**Computed density, maximum zone-centre phonon frequency without LO shift and volume per atom across crystals of space group P4mm**

I run MACE-MPA-0 calculations in MACE for 10 crystals of space group P4mm, and the table shows the resulting density, maximum zone-centre phonon frequency without LO shift and volume per atom.

| crystal | density (g/cm³) | max. phonon at Γ, no LO shift (cm⁻¹) | volume per atom (Å³) |
|---|---|---|---|
| KTi2TaO6 | 4.70 | 835 | 14.6 |
| CaNbNO2 | 4.29 | 788 | 13.9 |
| ZrNb5CN5 | 7.77 | 615 | 11.4 |
| YSc2GaN4 | 5.13 | 592 | 12.3 |
| Ti2HgO2 | 5.73 | 493 | 19.0 |
| Al3Co3Ni2 | 6.51 | 360 | 12.0 |
| Al3Ni2Au3 | 10.91 | 328 | 15.0 |
| Al2CoPt3 | 13.76 | 267 | 14.0 |
| MnFeNi3Pt3 | 13.50 | 243 | 13.4 |
| MnNi3Pt3Ru | 14.01 | 233 | 13.6 |

The volume per atom tells you little about the density here. The two show no clear link in this table. Mean atomic mass divided by volume per atom gives the density. If the mass is in u and the volume in Å³, the factor 1.6605 turns it into g/cm³. Compare CaNbNO2 and Al2CoPt3. Their volume per atom is nearly equal, 13.9 Å³ against 14.0 Å³, yet the density is 4.29 g/cm³ for the one and 13.76 g/cm³ for the other.

Keep in mind that calculations like these say nothing about whether each crystal can be made. Some exist only on paper.